Volume per atom, formation energy and band gap of crystals of space group Pmm2 that contain oxygen from calculation

In what follows, 13 crystals of space group Pmm2 that contain oxygen are compared by their volume per atom, formation energy and band gap, all calculated with PBEsol in the unnamed plane-wave code.

```
crystal     volume per atom (Å³)  formation energy (eV/atom)  band gap (eV)
Hf2TiGeO8                  10.40                      -2.817           1.42
ZrHf2GeO8                  10.80                      -2.929           1.12
Hf3SnO8                    11.12                      -3.036           2.76
Ca2TiSnO6                  12.52                      -2.685           2.82
SrZrTiPbO6                 13.31                      -2.868           2.32
Ba2TiSnO6                  13.36                      -2.763           2.16
CrW3O12                    13.47                      -2.009           0.00
Ba2SrZr3O9                 14.46                      -3.362           3.20
TaSn2SbO6                  14.97                      -1.540           0.00
LaTaSn2O6                  16.60                      -2.253           0.99
HfPbBi2O6                  17.02                      -1.688           0.77
HfTi3Se5O3                 18.68                      -1.717           0.00
HfTa3Se5O3                 19.25                      -1.430           0.00
```

Broadly, the formation energy and the band gap move in opposite directions, with some exceptions. For Ca2TiSnO6, the formation energy of -2.685 eV/atom exceeds the -2.929 eV/atom of ZrHf2GeO8, yet its band gap is larger, 2.82 eV against 1.12 eV, contrary to the trend.